## Effective electron mass and formation energy across a set of crystals that contain hydrogen

For 13 crystals that contain hydrogen, the table gives the effective electron mass and formation energy obtained from LAK calculations in VASP.

```
crystal,structure,electron mass (mₑ),formation energy (eV/atom)
K2CdH4,I4/mmm,0.425,-0.2152
K2ZnH4,I4/mmm,0.398,-0.2401
CsSrH3,cubic perovskite,0.473,-0.5142
CsCaH3,cubic perovskite,0.474,-0.5370
KHBr2,I4/mcm,0.351,-1.2711
KHCl2,I4/mcm,0.427,-1.4944
Li2HIO,Pnma,0.412,-1.6381
YInH6O6,P-6,0.395,-1.7438
Li2HClO,Pnma,0.572,-1.8723
YScH6O6,P-6,0.638,-2.0883
LuYH6O6,P-6,0.566,-2.1460
LaYH6O6,P-6,0.612,-2.1614
BaHF,half-Heusler,1.451,-2.4276
```

In general, a larger effective electron mass goes with a lower formation energy in this table. An exception is CsSrH3 against YInH6O6: CsSrH3 has the larger effective electron mass of the two (0.473 mₑ against 0.395 mₑ), yet its formation energy of -0.5142 eV/atom is higher than that of YInH6O6 (-1.7438 eV/atom).